The table below gives the minimum optical phonon frequency, maximum zone-centre phonon frequency without LO shift, formation energy and Fermi velocity of 7 crystals of three elements. All values were obtained from PBE calculations carried out in the unnamed plane-wave code.

| crystal | structure | min. optical phonon at Γ (cm⁻¹) | max. phonon at Γ, no LO shift (cm⁻¹) | formation energy (eV/atom) | mean Fermi velocity (×10⁵ m/s) |
|---|---|---|---|---|---|
| Ni2PdPt | Pmmm | 84.34 | 234.8 | -0.0384 | 2.506 |
| Co2SeS | P-6m2 | 82.21 | 249.0 | -0.1765 | 2.627 |
| CoMoSi2 | P4/mmm | 73.44 | 402.9 | -0.2666 | 3.861 |
| TiRe2Mo | Heusler | 174.41 | 275.4 | -0.2839 | 4.083 |
| HfAlCu2 | P4mm | 118.34 | 280.6 | -0.1986 | 4.610 |
| LiZrS2 | R3m | 152.70 | 335.8 | -1.5313 | 5.133 |
| CuPtSn2 | P-3m1 | 91.53 | 206.8 | -0.3152 | 8.802 |

A higher formation energy is, on the whole, accompanied by a lower Fermi velocity. This tendency is not without exceptions. HfAlCu2 has a higher formation energy than CoMoSi2 (-0.1986 eV/atom against -0.2666 eV/atom), yet its Fermi velocity is higher (4.610 ×10⁵ m/s against 3.861 ×10⁵ m/s).